Below are 12 films with (001) faces that contain oxygen. Their electron affinity and band gap were computed at the PBE level with Quantum ESPRESSO.

| crystal | crystal structure | film | electron affinity (eV) | band gap (eV) |
|---|---|---|---|---|
| VMnO4(001) | P2_1/c | 4.9 Å | 5.5 | 0.90 |
| GeO2(001) | rutile | 5.8 Å | 5.9 | 2.19 |
| ZnO(001) | rock salt | 6.5 Å | 4.5 | 0.70 |
| Ag2CO3(001) | P2_1/m | 10.0 Å | 4.9 | 1.10 |
| CO2(001) | P4_12_12 | 8.5 Å | 3.5 | 5.63 |
| Si2SeO3(001) | – | 7 Å, Se at the surface | 4.1 | 2.39 |
| NbAlO4(001) | C2/m | 18.7 Å | 3.6 | 3.22 |
| ZnSnO3(001) | C2/m | 6.0 Å | 5.7 | 1.81 |
| TaAlO4(001) | P2/c | 7.4 Å | 3.6 | 2.99 |
| TeO2(001) | P2_12_12_1 | 8.8 Å | 4.1 | 2.85 |
| SiO2(001) | rutile | 6.7 Å | 4.6 | 2.33 |
| HfSnO4(001) | P2_1/m | 13.6 Å | 4.5 | 2.00 |

Next we compare the band gap with the electron affinity. Crystals with a larger band gap mostly have a smaller electron affinity. An example against the trend is GeO2(001) compared with ZnO(001). With 2.19 eV against 0.70 eV, GeO2(001) has the larger band gap. Its electron affinity, however, is larger: 5.9 eV against 4.5 eV. Look at the column for the band gap. Its largest entry, 5.63 eV, is that of CO2(001). Its smallest entry, 0.70 eV, is that of ZnO(001).